I ran r2SCAN calculations in the unnamed plane-wave code for 8 crystals of space group P3m1, and the table below gives the density, elastic constant C13 and formation energy that came out of them.

<table>
<tr><th>crystal</th><th>density (g/cm³)</th><th>C13 (GPa)</th><th>formation energy (eV/atom)</th></tr>
<tr><td>Ta2WCN2</td><td>15.2</td><td>156</td><td>−0.90</td></tr>
<tr><td>Nb2WCN2</td><td>10.5</td><td>148</td><td>−0.89</td></tr>
<tr><td>V2WCN2</td><td>9.8</td><td>138</td><td>−0.87</td></tr>
<tr><td>MgZnHgTe3</td><td>5.7</td><td>27</td><td>−0.58</td></tr>
<tr><td>Ga5InAs6</td><td>5.3</td><td>29</td><td>−0.42</td></tr>
<tr><td>WMoC</td><td>12.9</td><td>230</td><td>−0.05</td></tr>
<tr><td>Si3Sn</td><td>3.6</td><td>29</td><td>0.16</td></tr>
<tr><td>Cu2AuSn</td><td>10.9</td><td>94</td><td>0.27</td></tr>
</table>

No crystal in the table has an elastic constant C13 above that of WMoC, which is 230 GPa, or below that of MgZnHgTe3, which is 27 GPa. The elastic constant C13 and the density broadly go together here, so that a higher elastic constant C13 usually comes with a higher density. Not every pair fits, though. Si3Sn has an elastic constant C13 of 29 GPa and MgZnHgTe3 one of 27 GPa, so Si3Sn is the one with the higher elastic constant C13, and still its density of 3.6 g/cm³ is lower than the 5.7 g/cm³ of MgZnHgTe3. Take V2WCN2 138 GPa, Nb2WCN2 148 GPa, Ta2WCN2 156 GPa, where one element moves down its group and the rest stay the same. The elastic constant C13 goes up at every step. If you separate out the 4 crystals that contain carbon, their mean elastic constant C13 is 168 GPa, against 45 GPa for the remaining ones.

Calculations of this kind don't show whether all of these crystals can actually be made, and some of them exist only on paper.